# Computed values of band gaps for crystals of four elements

Using RPBE+D3 in VASP 6.6.1, the band gaps were calculated for 10 crystals of four elements, and these values make up the table below. All calculations were done on structures that had previously been relaxed with PBE. The mean atomic mass in the table is not a result of the calculations, since it follows directly from the chemical formula.

| crystal | mean atomic mass (u) | band gap (eV) |
|---|---|---|
| BaSrAg4As4 (I4_1/amd) | 96 | 0.000 |
| AlIn2As2P (Cm) | 73 | 0.583 |
| Li4Mg2GaAu (R3m) | 43 | 0.000 |
| In3SbAsP (Cmc2_1) | 95 | 0.000 |
| AlInAsP (R3m) | 62 | 0.746 |
| Na2BiSbO4 (P1) | 55 | 1.325 |
| Mg2GeSnO6 (R3) | 34 | 3.084 |
| Si2GeSnO8 (Cmmm) | 31 | 2.235 |
| K4BeAsP (R3m) | 39 | 1.203 |
| In8TeSeS6 (Cm) | 82 | 1.312 |

- Crystals with a higher mean atomic mass tend to have a smaller band gap, although this is a general tendency and not a strict rule.
- When In8TeSeS6 and Li4Mg2GaAu are compared, the tendency is reversed: In8TeSeS6 has the higher mean atomic mass, 82 u against 43 u, yet its band gap is larger, 1.312 eV against 0.000 eV.
- If the table is split into the 3 crystals that contain oxygen and the others, the mean band gap is 2.215 eV for the first group and 0.549 eV for the second.